# Worked example: substitution energy and density of states near the Fermi level of phosphorus-doped crystals

Consider the following 11 phosphorus-doped crystals. Their substitution energy and density of states near the Fermi level were calculated using CP2K at the LDA level, and the results are given in the table.

| crystal | crystal structure | defect | substitution energy (eV) | DOS within 0.4 eV of the Fermi level (states/eV per atom) |
|---|---|---|---|---|
| TiMoS4 | P-6m2 | P-doped, cell of 24 atoms | 1.800 | 0.36 |
| Bi2Se | P-3m1 | P-doped, cell of 36 atoms | 1.392 | 0.59 |
| Ge | diamond | P-doped, cell of 32 atoms | 0.621 | 0.20 |
| LaSe | rock salt | P-doped, cell of 32 atoms | 0.561 | 0.49 |
| GeSn | Imm2 | P-doped, cell of 30 atoms | 0.337 | 0.14 |
| SiGe3Sn2 | P3m1 | P-doped, cell of 24 atoms | 0.152 | 0.14 |
| Si4Ge3C | R3m | P-doped, cell of 32 atoms | 0.019 | 0.12 |
| SiSn | P3m1 | P-doped, cell of 24 atoms | -0.101 | 0.17 |
| Si3Ge2Sn2C3 | P3m1 | P-doped, cell of 30 atoms | -0.233 | 0.10 |
| Si3GeC2 | I-4m2 | P-doped, cell of 30 atoms | -0.819 | 0.14 |
| Si5Ge3C2 | R3m | P-doped, cell of 30 atoms | -1.800 | 0.16 |

- The highest substitution energy in the table belongs to P-doped TiMoS4, at 1.800 eV, and the lowest to P-doped Si5Ge3C2, at -1.800 eV.
- The substitution energy and the density of states near the Fermi level broadly rise together: the crystals with a higher substitution energy are, for the most part, those with a higher density of states near the Fermi level.
- Compare P-doped Si4Ge3C with P-doped Si5Ge3C2. The substitution energy of P-doped Si4Ge3C is higher (0.019 eV against -1.800 eV), while its density of states near the Fermi level is lower (0.12 states/eV per atom against 0.16 states/eV per atom).
- Comparing P-doped GeSn with P-doped SiSn gives another exception. Although P-doped GeSn has the higher substitution energy, at 0.337 eV against -0.101 eV, its density of states near the Fermi level of 0.14 states/eV per atom is lower than the 0.17 states/eV per atom found for P-doped SiSn.
- Of the crystals listed, 6 contain silicon. Their mean substitution energy is -0.464 eV, against 0.942 eV for the others.

We treat the defects as neutral and quote their energies for exchange of atoms with the pure elements.